# Crystals that contain iron: density of states near the Fermi level and mean nearest-neighbour distance

Below are calculated values of density of states near the Fermi level and mean nearest-neighbour distance for 16 crystals that contain iron. The calculations used PBE in SIESTA. The mean atomic mass is given for reference. It follows from the formula alone.

| crystal | DOS within 0.2 eV of the Fermi level (states/eV per atom) | mean nearest-neighbour distance (Å) | mean atomic mass (u) |
|---|---|---|---|
| FeRu (CsCl type) | 1.5 | 2.570 | 78.5 |
| YFeCu (Imma) | 1.3 | 2.704 | 69.4 |
| Fe3Ag (Cu3Au type) | 1.1 | 2.666 | 68.9 |
| FeCo3 (Cu3Au type) | 1.0 | 2.507 | 58.2 |
| CaFeCoSb2 (I-4m2) | 1.0 | 2.706 | 79.7 |
| LaGa2FePt (I-4m2) | 0.9 | 2.682 | 105.9 |
| FePd3 (C2/m) | 0.9 | 2.686 | 93.8 |
| Fe2CoPd (Cmmm) | 0.9 | 2.598 | 69.3 |
| CaFeCoBi2 (I-4m2) | 0.9 | 2.842 | 114.6 |
| MnFeNi5Pd (P4/mmm) | 0.7 | 2.538 | 63.8 |
| MnFeNi3Pd3 (P4mm) | 0.7 | 2.575 | 75.8 |
| MgFeF4 (Cmmm) | 0.6 | 2.037 | 26.0 |
| ZrFePdSi2 (I-4m2) | 0.6 | 2.464 | 61.9 |
| CaFeCoAs2 (I-4m2) | 0.6 | 2.494 | 60.9 |
| BiFeO3 (R3c) | 0.5 | 2.079 | 62.6 |
| NaFeNiAs2 (I-4m2) | 0.5 | 2.512 | 57.5 |

Of all entries, CaFeCoBi2 shows the largest mean nearest-neighbour distance (2.842 Å). The smallest mean nearest-neighbour distance belongs to MgFeF4 (2.037 Å). Sorting by mean nearest-neighbour distance roughly sorts by mean atomic mass in the same direction. The match is not exact.

NaFeNiAs2 and BiFeO3 do not fit the tendency. The mean nearest-neighbour distance is 2.512 Å for NaFeNiAs2 and 2.079 Å for BiFeO3. The mean atomic mass is 57.5 u for NaFeNiAs2 and 62.6 u for BiFeO3, so the mean atomic mass of NaFeNiAs2 is lower. In the series CaFeCoAs2 2.494 Å, CaFeCoSb2 2.706 Å, CaFeCoBi2 2.842 Å, one element moves down its group of the periodic table. The mean nearest-neighbour distance rises at each step. A similar mean nearest-neighbour distance does not mean a similar mean atomic mass. Fe3Ag has 2.666 Å and 68.9 u, while LaGa2FePt has 2.682 Å and 105.9 u.